This table gives surface energy and mean nearest-neighbour distance for 11 films with (100) faces. None of these values are measured. They come from CHGNet 0.3.0 calculations carried out in the chgnet package.

```
crystal,crystal structure,film,surface energy (J/m²),mean nearest-neighbour distance (Å)
GaAl3N4(100),Pmn2_1,4.7 Å,1.5,1.843
TiSiGe(100),C2/m,6.9 Å,0.9,2.627
HfTiO4(100),C2,7.3 Å,0.8,1.896
HfO2(100),P4_2/nmc,3.6 Å,0.7,1.994
GeSnO4(100),P-42_1m,4.6 Å,0.7,1.823
CeAsS(100),P4/nmm,5.9 Å,0.7,2.700
TiNbO4(100),I-4m2,7.9 Å,0.4,1.927
SrCu2Sb2(100),P4/nmm,4.5 Å,0.3,2.686
Zn4CdSe5(100),I-4m2,8.1 Å,0.2,2.458
Cs2SnCl6(100),Fm-3m,3.8 Å,0.1,2.736
Rb2SiI5Br(100),I4mm,7.9 Å,0.0,2.859
```

The surface energy is highest for GaAl3N4(100) (1.5 J/m²) and lowest for Rb2SiI5Br(100) (0.0 J/m²). The surface energy and the mean nearest-neighbour distance tend to move in opposite directions here: a higher surface energy usually comes with a smaller mean nearest-neighbour distance. TiSiGe(100) and GeSnO4(100) go against this trend. TiSiGe(100) has the higher surface energy of the two (0.9 J/m² against 0.7 J/m²), yet its mean nearest-neighbour distance (2.627 Å) is larger than that of GeSnO4(100) (1.823 Å).